# How single layers compare in work function and mean nearest-neighbour distance

Quantum ESPRESSO calculations at the PW91 level supplied the work function and mean nearest-neighbour distance of the 8 single layers collected here.

| crystal | work function (eV) | mean nearest-neighbour distance (Å) |
|---|---|---|
| ReMoS4 | 4.53 | 2.397 |
| Ga2PbTe4 | 5.05 | 2.911 |
| ReMoTe4 | 4.44 | 2.720 |
| SnTe2 | 5.19 | 2.979 |
| ReMoSe4 | 4.34 | 2.524 |
| TaIN | 3.49 | 2.372 |
| NbIN | 3.64 | 2.376 |
| VIN | 3.91 | 2.257 |

Of all the crystals listed, SnTe2 has the largest work function (5.19 eV) and TaIN the smallest work function (3.49 eV). A larger mean nearest-neighbour distance generally goes with a larger work function here, although individual crystals may not follow it. The rule does not hold for every pair. ReMoTe4 has a larger mean nearest-neighbour distance than ReMoS4 (2.720 Å against 2.397 Å), yet a smaller work function (4.44 eV against 4.53 eV). Those that contain iodine, 3 in all, reach a mean work function of 3.68 eV, while the remaining crystals average 4.71 eV.